The table below lists formation energy, lattice parameter a and minimum direct gap for 8 crystals of space group P4mm that contain oxygen. These are calculated values, obtained with r2SCAN+rVV10 using the unnamed plane-wave code. The average atomic mass is just a consequence of the composition, so it is not an output of the calculations.

```
crystal    formation energy (eV/atom)  mean atomic mass (u)   a (Å)  minimum direct gap (eV)
ZnGeO2                         -1.116                 42.50  3.7047                      2.2
MgSnO2                         -1.933                 43.75  3.8120                      2.5
CaTi2PbO6                      -3.028                 43.90  3.8554                      3.2
CaSnO2                         -2.186                 47.70  3.8997                      2.2
MgZnSn2O4                      -1.662                 48.89  3.8447                      1.7
SrSnO2                         -2.158                 59.58  4.0710                      1.7
GeSn3O4                        -1.339                 61.59  3.7359                      1.8
BaSnO2                         -2.141                 72.01  4.2113                      1.5
```

The lattice parameter a is largest for BaSnO2, with 4.2113 Å, and smallest for ZnGeO2, with 3.7047 Å. On the whole, the lattice parameter a goes down as the formation energy goes up: where the formation energy is higher, the lattice parameter a is usually smaller.

An example that does not fit is BaSnO2 against CaTi2PbO6: -2.141 eV/atom against -3.028 eV/atom in formation energy, but 4.2113 Å against 3.8554 Å in lattice parameter a, so the lattice parameter a of BaSnO2 is larger. The series MgSnO2 3.8120 Å, CaSnO2 3.8997 Å, SrSnO2 4.0710 Å, BaSnO2 4.2113 Å changes one element down a group, and the lattice parameter a increases each time.